The table lists bulk modulus, minimum optical phonon frequency and Debye temperature for 13 crystals of three elements. All values were calculated with MACE-MPA-0 in MACE.

```
crystal      structure  bulk modulus (GPa)  min. optical phonon at Γ (cm⁻¹)  elastic Debye temperature (K)
GdCdHg        P6_3/mmc               55.51                               26                            194
Zn7CuO8           Amm2              125.24                               70                            368
Zr3Si3N8            Pm              126.27                               34                            375
YNi4Cu            Cmmm              135.87                               89                            410
ZrNi2Sn       P6_3/mmc              161.88                               94                            397
Al2CoPt3          P4mm              173.32                               41                            264
Ti3MoN2           Imm2              177.62                              142                            561
YSc4N5            C2/m              179.18                              167                            808
HfCoSi    half-Heusler              185.48                              197                            371
Fe3Co2Ni          Cmmm              192.89                               91                            460
TaAl2Ir          I-4m2              210.19                               88                            303
AlCoMo2          F-43m              227.22                              110                            384
HfTi2N3          P-3m1              254.84                              117                            639
```

The minimum optical phonon frequency is highest for HfCoSi and lowest for GdCdHg, at 197 cm⁻¹ and 26 cm⁻¹ respectively. Crystals with a higher minimum optical phonon frequency mostly have a higher Debye temperature as well. Compare HfCoSi with Fe3Co2Ni. HfCoSi has the higher minimum optical phonon frequency, 197 cm⁻¹ against 91 cm⁻¹, and still its Debye temperature of 371 K is lower than the 460 K of Fe3Co2Ni. Another case runs against the tendency. The minimum optical phonon frequency of TaAl2Ir (88 cm⁻¹) is higher than that of Zr3Si3N8 (34 cm⁻¹), whereas the Debye temperature of TaAl2Ir (303 K) is lower than the Debye temperature of Zr3Si3N8 (375 K).